In what follows, 6 crystals of space group R-3m that contain platinum are compared by their Debye temperature and product of resistivity and mean free path, all calculated with PBEsol in VASP 6.6.1.

| crystal | elastic Debye temperature (K) | resistivity × mean free path (×10⁻¹⁶ Ω m²) |
|---|---|---|
| CoPtO2 | 470.11 | 19.9 |
| AgPt | 271.17 | 8.7 |
| AlPt | 303.52 | 10.6 |
| PtGeO2 | 307.09 | 12.6 |
| AuPt | 216.39 | 8.1 |
| Ta2Al3Pt | 433.22 | 15.7 |

Between AuPt and CoPtO2 lies the full spread in Debye temperature, from 216.39 K to 470.11 K. Without exception, ranking the crystals by product of resistivity and mean free path gives the same sequence as ranking them by Debye temperature.